How point defects in crystals that contain titanium differ in density of states near the Fermi level, maximum shift of a host atom, defect formation energy and outward shift of the neighbours

For 6 point defects in crystals that contain titanium, the density of states near the Fermi level, maximum shift of a host atom, defect formation energy and outward shift of the neighbours shown below come from calculations with r2SCAN, run in the unnamed code.

```
crystal	crystal structure	defect	DOS within 0.4 eV of the Fermi level (states/eV per atom)	max. shift of a host atom (Å)	defect formation energy (eV)	mean outward shift of neighbours (Å)
TiSi2	Cmcm	Ti vacancy, cell of 29 atoms	0.3	0.162	3.03	-0.1
Ti3PtSi4	Pm	Si vacancy (site 3 of 4), cell of 31 atoms	0.5	0.188	0.79	0.0
TiNbAl12W2	Pmmm	W vacancy, cell of 31 atoms	0.2	0.102	0.86	0.0
Ba2TiRuO6	P4/mmm	O vacancy (next to 2 Ru), cell of 39 atoms	0.2	0.098	3.88	0.0
Hf3TiN4	C2/m	Hf vacancy (site 3 of 4), cell of 47 atoms	0.3	0.146	2.12	0.1
Hf2Ti2C3N	R-3m	Hf vacancy, cell of 31 atoms	0.2	0.085	8.55	0.1
```

Looking at defect formation energy alone, the Hf vacancy in Hf2Ti2C3N leads with 8.55 eV, and the Si vacancy in Ti3PtSi4 trails with 0.79 eV. By and large, the higher the defect formation energy, the smaller the maximum shift of a host atom. Not every pair fits. With a defect formation energy of 3.03 eV, the Ti vacancy in TiSi2 is ahead of the W vacancy in TiNbAl12W2 at 0.86 eV, but its maximum shift of a host atom of 0.162 Å is larger than the 0.102 Å of the W vacancy in TiNbAl12W2. Each defect is neutral, and its energy assumes that atoms are exchanged with the pure elements.